The band gap and density of crystals that contain chlorine

We calculated the band gap and density of 9 crystals that contain chlorine with PBEsol, using the unnamed code, and collect the results here.

| crystal | band gap (eV) | density (g/cm³) |
|---|---|---|
| Li5BrCl4 (I4/mmm) | 5.692 | 2.503 |
| Cs3Sr2PbCl9 (P-3m1) | 4.333 | 3.434 |
| CsTlSnCl6 (F-43m) | 2.446 | 4.296 |
| Cs6Cl4O (R-3c) | 2.262 | 3.861 |
| LiAgCl2 (Pmmn) | 2.043 | 4.154 |
| In2AuCl3 (P-3m1) | 0.972 | 5.618 |
| LiNbNCl (P-6m2) | 0.000 | 4.692 |
| Li2TaNbP2Cl2 (P-6m2) | 0.000 | 5.104 |
| In2NiCl4 (I4/mmm) | 0.000 | 4.324 |

Crystals with a higher density mostly have a smaller band gap, though the trend is not strict. One exception is In2AuCl3, with a density of 5.618 g/cm³ and a band gap of 0.972 eV, compared with LiNbNCl, with a density of 4.692 g/cm³ and a band gap of 0.000 eV. Its density is higher, but its band gap is larger. For CsTlSnCl6 and In2NiCl4, the density hardly differs (4.296 g/cm³ against 4.324 g/cm³), whereas the band gap does (2.446 eV against 0.000 eV). Of all the crystals listed, In2AuCl3 has the highest density (5.618 g/cm³) and Li5BrCl4 the lowest (2.503 g/cm³). Whether all of these crystals can actually be made is not something these calculations tell us. Some exist only on paper.